## Density, density of states near the Fermi level and mean nearest-neighbour distance across crystals that contain nitrogen

This table gives calculated density, density of states near the Fermi level and mean nearest-neighbour distance for 10 crystals that contain nitrogen. The calculations used PBEsol and were run in Quantum ESPRESSO. Mean atomic masses were taken from the formulas rather than calculated. Some of these crystals exist only on paper. Whether the others can all be made is not something these calculations show.

| crystal | structure | mean atomic mass (u) | density (g/cm³) | DOS within 0.2 eV of the Fermi level (states/eV per atom) | mean nearest-neighbour distance (Å) |
|---|---|---|---|---|---|
| Mg2MoN2Cl | P-6m2 | 34.67 | 4.42 | 0.4 | 2.17 |
| Ca3AuN | Pm-3m | 66.24 | 5.09 | 0.5 | 2.58 |
| TiMo2N | P6_3/mmc | 63.44 | 7.88 | 0.7 | 2.28 |
| ZrMo3N4 | P-3m1 | 54.39 | 8.80 | 0.4 | 2.17 |
| HfTiCN | P3m1 | 63.09 | 9.39 | 0.6 | 2.22 |
| HfMo4N5 | C2/m | 63.23 | 10.19 | 0.4 | 2.10 |
| ZrHfN2 | Pmmn | 74.43 | 10.67 | 0.3 | 2.25 |
| ZrHf2NbN4 | P-6m2 | 74.64 | 11.04 | 0.4 | 2.22 |
| Ru2N | R-3m | 72.05 | 11.10 | 1.0 | 2.11 |
| Ta3W2N5 | P-6m2 | 98.06 | 15.66 | 0.4 | 2.20 |

As a rule, a higher mean atomic mass comes with a higher density here, with some exceptions. The tendency does not hold for Ca3AuN and HfTiCN. With 66.24 u, Ca3AuN has a higher mean atomic mass than HfTiCN (63.09 u), while its density, 5.09 g/cm³, is lower than that of HfTiCN (9.39 g/cm³). Ca3AuN is the less dense of the two although its atoms are heavier. The reason is that they take up more room, 21.622 Å³ per atom against 11.162 Å³ for HfTiCN. The range of density runs from 4.42 g/cm³ for Mg2MoN2Cl up to 15.66 g/cm³ for Ta3W2N5.